Surface energy and work function for films with (010) faces

The table lists surface energy and work function for 11 films with (010) faces. I calculated all values with PBE in GPAW.

\begin{tabular}{lrrrr}
\hline
crystal & crystal structure & film & surface energy (J/m²) & work function (eV) \\
\hline
W5Mo(010) & Cmmm & 13.5 Å & 3.26 & 4.85 \\
Mo2C(010) & Pbcn & 12.1 Å & 2.98 & 4.09 \\
TiMo(010) & Cmmm & 11.7 Å & 2.15 & 4.56 \\
TiNbSiGe(010) & Cm & 7.2 Å & 1.66 & 4.16 \\
Al2NiAg(010) & C2/m & 8.5 Å & 1.26 & 4.32 \\
NiGe(010) & Pmmn & 10.1 Å & 1.08 & 4.57 \\
Al7Cu(010) & Cmmm & 17.3 Å & 0.98 & 4.05 \\
NiSb2(010) & Pnnm & 6.4 Å & 0.84 & 4.37 \\
SrZn2Si2(010) & Imm2 & 6.6 Å & 0.64 & 3.73 \\
Li2Au3Sn(010) & C2/m & 6.3 Å & 0.62 & 3.78 \\
PdTeSe(010) & C2/m & 5.9 Å & 0.53 & 5.01 \\
\hline
\end{tabular}

The work function is largest for PdTeSe(010), with 5.01 eV, and smallest for SrZn2Si2(010), with 3.73 eV. The work function does not track the surface energy here, as far as I can see.